### Calculated work function, net spin moment per atom, surface energy and mean nearest-neighbour distance of films with (001) faces

The following table contains the work function, net spin moment per atom, surface energy and mean nearest-neighbour distance of 9 films with (001) faces. These values were obtained by calculation with PBEsol, run in the unnamed code.

| crystal | crystal structure | film | work function (eV) | net moment per atom (μB) | surface energy (J/m²) | mean nearest-neighbour distance (Å) |
|---|---|---|---|---|---|---|
| Co2Cu(001) | P2/m | 12.1 Å | 5.1 | 1.1 | 1.990 | 2.4034 |
| CoRh(001) | C2/m | 15.8 Å | 4.9 | 1.1 | 2.652 | 2.5090 |
| Fe2Ni(001) | I4/mmm | 16.6 Å | 4.8 | 1.9 | 2.969 | 2.4375 |
| CrB(001) | Cmcm | 10.1 Å | 4.8 | 0.2 | 4.323 | 1.9360 |
| TiCr2S4(001) | C2/m | 10.6 Å | 4.8 | 0.4 | 0.404 | 2.3089 |
| Fe(001) | bcc | 17.0 Å | 4.0 | 2.3 | 3.106 | 2.4059 |
| VCr2As2I2(001) | C2/m | 12.2 Å | 4.0 | 1.3 | 0.102 | 2.5499 |
| NbMnSi2(001) | P2_1 | 9.5 Å | 3.5 | 0.3 | 2.285 | 2.3751 |
| HfVO4(001) | P2_1 | 14.9 Å | 2.7 | 0.2 | 2.457 | 1.9590 |

On the whole, where the net spin moment per atom was larger, the mean nearest-neighbour distance was larger too. Compared with CoRh(001), Fe(001) had a larger net spin moment per atom, 2.3 μB against 1.1 μB, and yet a smaller mean nearest-neighbour distance, 2.4059 Å against 2.5090 Å, contrary to the tendency.